Using PET-MAD-S 1.6 as implemented in UPET, we computed the density and mean nearest-neighbour distance of 11 crystals of three elements, and the table shows them side by side. Mean atomic masses are fixed by the formula alone and are not outputs of the calculations.

| crystal | structure | mean atomic mass (u) | density (g/cm³) | mean nearest-neighbour distance (Å) |
|---|---|---|---|---|
| TaGaC2 | R3m | 69 | 8.480 | 2.0277 |
| NbAlO4 | P-4m2 | 31 | 5.154 | 1.8955 |
| Zn4SeS3 | R3m | 55 | 4.456 | 2.3456 |
| Rb5PBr2 | P4/mmm | 77 | 2.151 | 3.3729 |
| In2BAs3 | P3m1 | 78 | 5.520 | 2.3605 |
| TiWGe2 | P4mm | 94 | 10.076 | 2.6647 |
| Li3AsO4 | Pmn2_1 | 20 | 3.209 | 1.7868 |
| Cs3Br2F | P-6m2 | 96 | 3.964 | 3.3918 |
| BaSr3S4 | Pm-3m | 66 | 3.764 | 3.0772 |
| Al2BP3 | I-4m2 | 26 | 2.504 | 2.2096 |
| NiPd7B4 | Cm | 71 | 9.503 | 2.0649 |

Where the mean atomic mass is higher, the mean nearest-neighbour distance is usually larger too. One pair that goes against it is TaGaC2 and Zn4SeS3. Although TaGaC2 has the higher mean atomic mass, 69 u compared with 55 u, its mean nearest-neighbour distance of 2.0277 Å is smaller than the 2.3456 Å of Zn4SeS3. In2BAs3 and BaSr3S4 break the pattern as well. At 78 u, In2BAs3 has the higher mean atomic mass of the two, compared with 66 u for BaSr3S4, and its mean nearest-neighbour distance is nevertheless smaller, at 2.3605 Å against 3.0772 Å. With mean atomic masses of 77 u and 78 u, Rb5PBr2 and In2BAs3 are almost level in mean atomic mass, but not in mean nearest-neighbour distance, where they reach 3.3729 Å and 2.3605 Å. The largest mean nearest-neighbour distance in the table belongs to Cs3Br2F, at 3.3918 Å, and the smallest mean nearest-neighbour distance to Li3AsO4, at 1.7868 Å.